### Computed static permittivity and volume per atom of crystals of two elements

For 10 crystals of two elements, we calculated static permittivity and volume per atom with PBEsol as implemented in the unnamed code, and the results are collected below.

<table>
<tr><th>crystal</th><th>structure</th><th>static relative permittivity</th><th>volume per atom (Å³)</th></tr>
<tr><td>TiO2</td><td>I4_1/amd</td><td>50.58</td><td>11.312</td></tr>
<tr><td>Li3As</td><td>Fm-3m</td><td>20.34</td><td>14.020</td></tr>
<tr><td>Al4C3</td><td>R-3m</td><td>17.30</td><td>11.479</td></tr>
<tr><td>GeO2</td><td>rutile</td><td>14.11</td><td>9.425</td></tr>
<tr><td>SiSe2</td><td>P3_221</td><td>11.40</td><td>24.697</td></tr>
<tr><td>GeC</td><td>P6_3mc</td><td>11.08</td><td>11.879</td></tr>
<tr><td>AlP</td><td>zinc blende</td><td>10.51</td><td>20.463</td></tr>
<tr><td>ZnS</td><td>P6_3mc</td><td>8.92</td><td>19.216</td></tr>
<tr><td>SnO2</td><td>P3_221</td><td>8.24</td><td>16.672</td></tr>
<tr><td>MgTe</td><td>zinc blende</td><td>7.94</td><td>33.367</td></tr>
</table>

As a rule, crystals with a higher static permittivity here have a smaller volume per atom, though not every pair follows it. The tendency does not hold for SiSe2 compared with SnO2. Although the static permittivity of SiSe2 is higher, at 11.40 against 8.24, its volume per atom of 24.697 Å³ is larger than the 16.672 Å³ of SnO2. Averaged over the 3 crystals that contain oxygen, the static permittivity is 24.31, compared with 12.50 for the rest.